# Crystals that contain selenium: mean nearest-neighbour distance, density and formation energy

For 8 crystals that contain selenium, the table gives the mean nearest-neighbour distance, density and formation energy as calculated with LDA in GPAW 26.7.0. The mean atomic mass does not come from the calculations. It follows from the formula.

| crystal | structure | mean atomic mass (u) | mean nearest-neighbour distance (Å) | density (g/cm³) | formation energy (eV/atom) |
|---|---|---|---|---|---|
| Sc2GeTe2Se2 | I-4m2 | 82.2 | 2.7258 | 5.61 | −0.9820 |
| Sc2GeTe3Se | Imm2 | 89.2 | 2.7289 | 5.76 | −0.9116 |
| Zn4SeS3 | P3m1 | 54.6 | 2.3027 | 4.72 | −0.8397 |
| K2Pb2Se5 | C2/c | 98.6 | 2.7909 | 6.06 | −0.6206 |
| Ni3SeS | R3 | 57.4 | 2.2320 | 7.21 | −0.4391 |
| Bi2Te2Se | R-3m | 150.4 | 3.0259 | 8.17 | −0.2755 |
| Hg8Te2Se3S3 | P3m1 | 137.1 | 2.5896 | 8.14 | −0.2036 |
| Cu2Se | antifluorite | 68.7 | 2.4528 | 7.53 | 0.0343 |

Of all entries, Cu2Se shows the highest formation energy (0.0343 eV/atom), while Sc2GeTe2Se2 shows the lowest formation energy (−0.9820 eV/atom). The density and the formation energy mostly go up together in this table. Compare Bi2Te2Se and Cu2Se. The density of Bi2Te2Se is higher, 8.17 g/cm³ against 7.53 g/cm³, but its formation energy is lower: −0.2755 eV/atom against 0.0343 eV/atom.